## Table of computed net spin moments per atom for crystals of three elements

Listed below are 9 crystals of three elements together with their net spin moments per atom. These quantities were computed with PBEsol, and the calculations were run in GPAW. Structural relaxation preceded these calculations and was performed with PBE. The mean atomic mass follows from the formula of each compound and is included for reference, not as a calculated result.

| crystal | structure | mean atomic mass (u) | net moment per atom (μB) |
|---|---|---|---|
| Li2CoCl4 | Cmmm | 31 | 0.4 |
| Mg2CrFe | P4/mmm | 39 | 0.0 |
| Mn3Co3S8 | R-3m | 43 | 0.4 |
| Fe3Au3O8 | R32 | 63 | 0.6 |
| Mn2TeS | R-3m | 67 | 2.1 |
| InCoCu | P3m1 | 79 | 0.5 |
| Fe3Co2Pt | P4/mmm | 80 | 2.0 |
| Cr3Co3Bi2 | P-6m2 | 94 | 0.4 |
| MnFePt | Fmm2 | 102 | 0.0 |

Within this table, the net spin moment per atom and the mean atomic mass show no clear relation to each other.